Calculated values of elastic constant C13, Young's modulus, elastic constant C12 and elastic constant C44 for 15 crystals that contain iodine are given below. All runs used PBEsol in VASP 6.6.1.

| crystal | C13 (GPa) | Young's modulus (GPa) | C12 (GPa) | C44 (GPa) |
|---|---|---|---|---|
| Sc3C2I (P-3m1) | 41.39 | 172 | 64.2 | 55 |
| LuBi2IO4 (P4/mmm) | 36.66 | 110 | 87.7 | 32 |
| BaIF (P4/nmm) | 27.23 | 44 | 25.4 | 22 |
| CuI (wurtzite) | 32.51 | 45 | 40.2 | 14 |
| Cu2HgI4 (P-42m) | 18.02 | 27 | 21.2 | 13 |
| PbIF (P4/nmm) | 14.72 | 31 | 22.4 | 10 |
| Cs2NaI3 (P-3m1) | 10.18 | 13 | 7.8 | 9 |
| LaSc2S4I (P4/mmm) | 34.21 | 39 | 56.3 | 6 |
| CsSnI2Br (P4/mmm) | 6.00 | 23 | 4.4 | 5 |
| Zn2AsI (P3m1) | 8.40 | 33 | 38.6 | 5 |
| K4HI3 (P4/mmm) | 3.59 | 16 | 12.2 | 4 |
| Cs3RbIBrCl2 (P4/mmm) | 3.96 | 15 | 3.7 | 3 |
| Ag2ICl (P3m1) | 29.49 | 13 | 31.9 | 3 |
| Cs2RbI3 (I4/mmm) | 2.66 | 12 | 11.8 | 2 |
| LiSe3I (P6_3) | −1.01 | 8 | 6.3 | 1 |

Of the crystals in the table, LuBi2IO4 had the highest elastic constant C12 (87.7 GPa) and Cs3RbIBrCl2 the lowest elastic constant C12 (3.7 GPa). In most cases, a crystal with a higher elastic constant C12 also showed a higher elastic constant C13. Against this tendency, the elastic constant C13 of Zn2AsI (8.40 GPa) was lower than that of Cu2HgI4 (18.02 GPa), even though Zn2AsI had the higher elastic constant C12 (38.6 GPa against 21.2 GPa). For Cs2RbI3 and CsSnI2Br the tendency did not hold either. The elastic constant C12 was 11.8 GPa for Cs2RbI3 and 4.4 GPa for CsSnI2Br, so the elastic constant C12 of Cs2RbI3 was higher. The elastic constant C13 was 2.66 GPa for Cs2RbI3 and 6.00 GPa for CsSnI2Br, so the elastic constant C13 of Cs2RbI3 was lower. The mean elastic constant C12 was 6.9 GPa among the 4 crystals that contain caesium and 36.9 GPa among the rest.